For this part of the report, 12 point defects in crystals that contain silicon were calculated with PBE in VASP, and their change in volume per atom, distance to the site's neighbours and density of states near the Fermi level are given in the table.

| crystal | crystal structure | defect | change in volume (%) | mean distance to neighbours (Å) | DOS within 0.4 eV of the Fermi level (states/eV per atom) |
|---|---|---|---|---|---|
| NiSi2 | fluorite | 12.5% Bi | 12.3 | 2.607 | 0.4 |
| Co3Ni2Si10 | C2/m | 10% Al | 1.5 | 2.393 | 0.3 |
| Si4Ge5Sn2C | Cm | Bi-doped, cell of 24 atoms | 1.4 | 2.402 | 0.2 |
| SrAl2Si2 | P-3m1 | Zn-doped, cell of 30 atoms | 0.0 | 2.566 | 0.2 |
| ScVSi2S2 | P4mm | Ti-doped, cell of 24 atoms | 1.0 | 2.635 | 0.4 |
| HfTiSi4 | Amm2 | 25% Ga | 2.5 | 2.697 | 0.3 |
| Si3C | P-4m2 | 16.7% P | -0.6 | 1.979 | 0.2 |
| Cr3Si | Pm-3n | 25% As | 1.1 | 2.553 | 0.8 |
| TaAlSiC | R3m | 14.3% Ag | 1.8 | 2.420 | 0.3 |
| Ta2Si3C5 | R3m | P-doped, cell of 30 atoms | 3.1 | 2.315 | 0.2 |
| Si3GeSnC3 | Pm | 16.7% B | 1.8 | 2.013 | 0.1 |
| TiSi2 | Fddd | 6.25% Ga | 1.1 | 2.713 | 0.4 |

The largest change in volume per atom in the table was found for NiSi2 with 12.5% Bi, at 12.3 %, while the smallest change in volume per atom was that of Si3C with 16.7% P, at -0.6 %. Across the table, the distance to the site's neighbours did not follow the change in volume per atom in any clear way.